### Effective hole mass and minimum direct gap of crystals that contain phosphorus

The following table covers 14 crystals that contain phosphorus. Their effective hole mass and minimum direct gap are not measured values but results of r2SCAN+D3(BJ) calculations that I carried out with GPAW 26.7.0. The crystal structures were relaxed beforehand with a different method, PBEsol. The mean atomic mass is fixed by the formula of each crystal and is therefore not a calculated result.

```
crystal,structure,hole mass (mₑ),mean atomic mass (u),minimum direct gap (eV)
Na6BiP,P-6m2,0.20,47.24,0.4
AlGa3Sb2P2,Pmm2,0.16,67.70,0.6
Ga6SbAs3P2,Cm,0.16,68.90,0.7
In3AsP2,Imm2,0.14,80.22,0.7
Ga2InAsP2,P3m1,0.18,65.19,1.1
GaBP2,P3m1,0.32,35.62,1.3
ZnGeP2,I-42d,0.23,49.99,1.6
CaBe2P2,P-3m1,0.27,24.01,1.7
Al3InP4,P-4m2,0.34,39.96,1.9
Ga3AsP2,Imm2,0.23,57.67,1.9
GaAlP2,P-4m2,0.30,39.66,2.0
KAg2PS4,I-42m,0.57,51.76,2.0
Al3As2P,I-4m2,0.30,43.63,2.2
Al3AsP2,P3m1,0.34,36.30,2.9
```

As a tendency, the effective hole mass and the minimum direct gap rise together: the crystals whose effective hole mass is larger are mostly those whose minimum direct gap is larger. GaBP2 does not fit this tendency: its effective hole mass is larger than that of Ga3AsP2 (0.32 mₑ against 0.23 mₑ), yet its minimum direct gap is smaller (1.3 eV against 1.9 eV). Another case I found runs against the trend as well. For Al3InP4 the effective hole mass is 0.34 mₑ and for Al3As2P it is 0.30 mₑ, so Al3InP4 has the larger effective hole mass. Even so, the minimum direct gap of Al3InP4, 1.9 eV, is smaller than that of Al3As2P, 2.2 eV. The mean minimum direct gap is 1.9 eV for the 5 crystals that contain aluminium and 1.3 eV for the others.